This table collects the change in volume per atom and distance to the site's neighbours of 8 tungsten-doped crystals. Each value was calculated in MACE 0.3.16 with MACE-MPA-0.

| crystal | crystal structure | defect | change in volume (%) | mean distance to neighbours (Å) |
|---|---|---|---|---|
| ZnS | P6_3mc | W-doped, cell of 48 atoms | -0.1 | 2.33 |
| SrTiO3 | I4/mcm | W-doped, cell of 40 atoms | 1.4 | 2.00 |
| TaNbMo2P4 | Amm2 | W-doped, cell of 24 atoms | 0.0 | 2.46 |
| Li2TaNbO6 | Amm2 | W-doped, cell of 40 atoms | 0.2 | 1.97 |
| HfTiN2 | P4/mmm | W-doped, cell of 32 atoms | 0.2 | 2.24 |
| TaAlN2O | Cc | W-doped, cell of 30 atoms | 0.6 | 1.88 |
| Nb3Al | Pm-3n | W-doped, cell of 32 atoms | -0.7 | 3.01 |
| ScCu | CsCl type | W-doped, cell of 32 atoms | -2.5 | 2.75 |

Of all entries, W-doped Nb3Al shows the largest distance to the site's neighbours and W-doped TaAlN2O the smallest, with values of 3.01 Å and 1.88 Å. In general, a larger change in volume per atom goes with a smaller distance to the site's neighbours, although the trend is not strict. W-doped SrTiO3 and W-doped Li2TaNbO6 run against this tendency. W-doped SrTiO3 has the larger change in volume per atom of the two (1.4 % and 0.2 %), while its distance to the site's neighbours is larger (2.00 Å and 1.97 Å).